Films that contain cadmium, computed electron affinity, ionisation energy and band gap

Below are the electron affinity, ionisation energy and band gap of 11 films that contain cadmium, each obtained from an HSE06@PBE calculation in GPAW 26.7.0. The structures used here were first relaxed with PBEsol.

| crystal | crystal structure | film | electron affinity (eV) | ionisation energy (eV) | band gap (eV) |
|---|---|---|---|---|---|
| MgCdF4(100) | Cmmm | 13.9 Å | 4.7 | 9.89 | 5.184 |
| CaCdF4(100) | C2/m | 18.7 Å | 3.2 | 9.71 | 6.465 |
| MgZn2CdO4(010) | Cm | 6.7 Å | 4.1 | 7.13 | 3.018 |
| MgZnCdO3(010) | Cm | 8.3 Å | 4.1 | 7.04 | 2.907 |
| MgZn2CdS4(11-20) | P3m1 | 5.9 Å | 3.2 | 6.85 | 3.619 |
| ZnCdSe2(11-20) | R3m | 10.3 Å | 3.9 | 6.25 | 2.339 |
| CdSe(10-10) | – | 11 Å, Se at the surface | 4.3 | 6.22 | 1.935 |
| Zn2Cd2Te3Se(11-20) | – | 9 Å, Se at the surface | 3.6 | 5.82 | 2.194 |
| MgCd2AsP(11-20) | P3m1 | 4.2 Å | 3.7 | 5.25 | 1.515 |
| CdPb3Te4(100) | C2/m | 21.9 Å | 3.4 | 4.35 | 0.928 |
| SrCdSbF(100) | P4/nmm | 6.6 Å | 2.8 | 3.40 | 0.610 |

SrCdSbF(100) sits at the bottom in band gap with 0.610 eV. CaCdF4(100) sits at the top with 6.465 eV. A higher ionisation energy mostly goes with a larger band gap in this table.

Compare MgCdF4(100) and CaCdF4(100): ionisation energy 9.89 eV against 9.71 eV, band gap 5.184 eV against 6.465 eV. Despite the higher ionisation energy, MgCdF4(100) has the smaller band gap. Of the listed crystals, 3 contain fluorine. Their mean band gap is 4.086 eV, against 2.307 eV for the remainder.